**Bulk modulus, elastic constant C11 and elastic constant C33 in a set of crystals that contain lutetium**

Here are 19 crystals that contain lutetium. For each one the table gives the bulk modulus, elastic constant C11 and elastic constant C33. These are calculated values, from PBEsol runs in the unnamed plane-wave code.

```
crystal             bulk modulus (GPa)  C11 (GPa)  C33 (GPa)
LuTaN2 (P6_3/mmc)                  278        529     547.42
LuGaO3 (R-3)                       184        304     264.55
LuSc2AlO6 (P-6m2)                  175        268     257.49
LuScO3 (R-3c)                      141        263     156.15
Lu5Y2GaN8 (P4/mmm)                 179        361     362.06
LuTaSi2O8 (I-4m2)                  222        418     491.33
Lu2AlGaO6 (R3)                     187        327     250.14
Lu2GaInO6 (P-6m2)                  170        255     233.37
LaLuSc2O6 (R3)                     151        293     182.94
LuGaIn2O6 (P-6m2)                  164        246     242.84
Lu3AlO6 (R-3)                      172        301     227.92
LuGa2InO6 (P-3m1)                  185        273     269.43
Ba3Lu2O6 (I4/mmm)                   97        145     147.32
Lu2MgHfO6 (R3)                     148        283     195.66
Lu5Sn3 (P6_3/mcm)                   74        158     126.90
LuCo4P2 (P4_2/mnm)                 224        325     382.88
Lu2BiN (P4/nmm)                     82        130     139.39
LuAuO2 (P6_3/mmc)                  133        185     324.04
LuYV2O8 (I-4)                      158        261     225.80
```

The highest elastic constant C11 belongs to LuTaN2, with 529 GPa. The lowest elastic constant C11 belongs to Lu2BiN, with 130 GPa. Here elastic constant C11 and bulk modulus mostly rise together. A higher elastic constant C11 usually comes with a higher bulk modulus. Lu2MgHfO6 and Lu2GaInO6 break the pattern. With 283 GPa against 255 GPa, Lu2MgHfO6 has the higher elastic constant C11. Its bulk modulus of 148 GPa is lower than the 170 GPa of Lu2GaInO6. Likewise, compare LuScO3 with LuGaIn2O6. With 263 GPa, LuScO3 has the higher elastic constant C11, while LuGaIn2O6 has 246 GPa. Still, the bulk modulus of LuScO3 is lower: 141 GPa, whereas LuGaIn2O6 has 164 GPa.